# Crystals of space group Imm2: volume per atom, density and density of states near the Fermi level

Calculations with PBEsol, performed in VASP, provide the volume per atom, density and density of states near the Fermi level of 10 crystals of space group Imm2, which are shown in the table. The mean atomic mass is derived from the composition given by the formula, not from any calculation.

| crystal | mean atomic mass (u) | volume per atom (Å³) | density (g/cm³) | DOS within 0.2 eV of the Fermi level (states/eV per atom) |
|---|---|---|---|---|
| Al3AsN2 | 30.65 | 13.432 | 3.8 | 0.1 |
| Ti2MoCN2 | 38.62 | 9.652 | 6.6 | 0.4 |
| Al2AsP | 39.96 | 17.064 | 3.9 | 0.4 |
| ZrTiNbN3 | 45.67 | 10.564 | 7.2 | 0.4 |
| HfTiTaO6 | 55.92 | 10.015 | 9.3 | 0.6 |
| La2Al2GaAs | 79.40 | 23.018 | 5.7 | 0.2 |
| La2AlInSiGe | 86.72 | 23.738 | 6.1 | 0.3 |
| Si3Sn7 | 91.52 | 23.941 | 6.3 | 0.5 |
| FePt | 125.46 | 13.432 | 15.5 | 0.8 |
| SrLaBi | 145.17 | 35.017 | 6.9 | 1.1 |

As a rule, though not without exceptions, the crystals whose density of states near the Fermi level is higher are also those whose density is higher. Not every pair follows this rule. With 0.4 states/eV per atom against 0.3 states/eV per atom, Al2AsP has a higher density of states near the Fermi level than La2AlInSiGe, but its density is lower: 3.9 g/cm³ compared with 6.1 g/cm³.